Work function and net spin moment per atom of films that contain nickel, calculated values

Here are the calculated work function and net spin moment per atom for 15 films that contain nickel, obtained with PBEsol in VASP 6.6.1.

```
crystal             crystal structure                     film  work function (eV)  net moment per atom (μB)
TaNi2Si3(111)                       –  12 Å, Ta at the surface                3.96                       0.2
FeCo3Ni3Pd2(11-20)                  –   8 Å, Fe at the surface                4.29                       1.2
MnNi(110)                   CsCl type                    4.1 Å                4.55                       2.2
Fe3Ni2(001)                         –  13 Å, Ni at the surface                4.56                       1.8
Fe2Ni(110)                     I4/mmm                    8.6 Å                4.56                       2.0
Mn2ZnNi(110)                   P4/mmm                    6.1 Å                4.60                       2.0
Ni6Pt(11-20)                     R-3m                    5.1 Å                4.75                       0.6
NiAg(110)                           –   8 Å, Ag at the surface                4.79                       0.2
NiMoSi(110)              half-Heusler                    5.9 Å                4.81                       0.2
NiCu(10-10)                      R-3m                    4.3 Å                4.88                       0.2
Ni4Pd(10-11)                     R-3m                    6.6 Å                4.90                       0.6
CoNiCu(010)                      Imm2                    8.8 Å                4.93                       0.8
Fe3Ni(111)                 Cu3Au type                    8.1 Å                5.11                       2.0
Ni3PdPt(100)                        –   7 Å, Pt at the surface                5.39                       0.6
NiPt(110)                           –   8 Å, Pt at the surface                5.40                       0.5
```

- Across these crystals, the net spin moment per atom says little about the work function.
- The work function is largest for NiPt(110) (5.40 eV) and smallest for TaNi2Si3(111) (3.96 eV).
- Split the table by whether the crystals contain platinum: the 3 that do average 5.18 eV in work function, the others 4.66 eV.